Calculated ionisation energy, surface energy, minimum direct gap and electron affinity for films that contain aluminium

Calculations with PBEsol in Quantum ESPRESSO were carried out for 13 films that contain aluminium. The table lists the resulting ionisation energy, surface energy, minimum direct gap and electron affinity.

```
crystal             crystal structure    film  ionisation energy (eV)  surface energy (J/m²)  minimum direct gap (eV)  electron affinity (eV)
AlB4As5(11-20)                    R3m   3.5 Å                    5.51                   0.84                      1.5                    4.19
Al4SiO8(001)                     C2/m  14.8 Å                    6.59                   1.92                      2.6                    3.96
Al2GaP3(100)                     Imm2   7.7 Å                    5.65                   0.96                      1.5                    4.42
Li5AlO4(010)                     Pmmn   9.6 Å                    4.90                   1.03                      3.3                    1.65
Al2Ga3P5(11-20)                   R3m   5.8 Å                    5.53                   0.98                      0.5                    5.17
AlGa4N5(100)                      I-4  14.1 Å                    5.81                   3.49                      0.2                    5.62
Li3AlGa2O6(010)                  C2/m  13.0 Å                    5.79                   1.73                      2.8                    3.00
AlGa2N3(100)                   Cmc2_1  14.2 Å                    6.04                   1.90                      2.4                    3.67
Sc2AlIn2N5(010)                  Imm2   4.5 Å                    4.26                   0.97                      1.0                    3.26
Al3In2SbAs4(11-20)                R3m   4.2 Å                    5.35                   0.52                      1.8                    3.74
Al4GaP5(100)                     Imm2   3.9 Å                    5.96                   0.80                      2.2                    3.83
Al3Ga3Sb2As3P(010)                 Cm   6.1 Å                    5.16                   0.72                      0.5                    4.95
Sc3Al2N5(110)                    C2/m  11.6 Å                    4.64                   2.82                      0.8                    3.98
```

Crystals with a larger minimum direct gap generally had a smaller electron affinity. Al4SiO8(001) and Sc2AlIn2N5(010) went against this trend. Al4SiO8(001) had the larger minimum direct gap of the two (2.6 eV against 1.0 eV), yet its electron affinity was larger: 3.96 eV against 3.26 eV. Of all entries, Li5AlO4(010) had the largest minimum direct gap (3.3 eV) and AlGa4N5(100) the smallest (0.2 eV). The mean minimum direct gap was 2.9 eV among the 3 crystals that contain oxygen and 1.2 eV among the rest.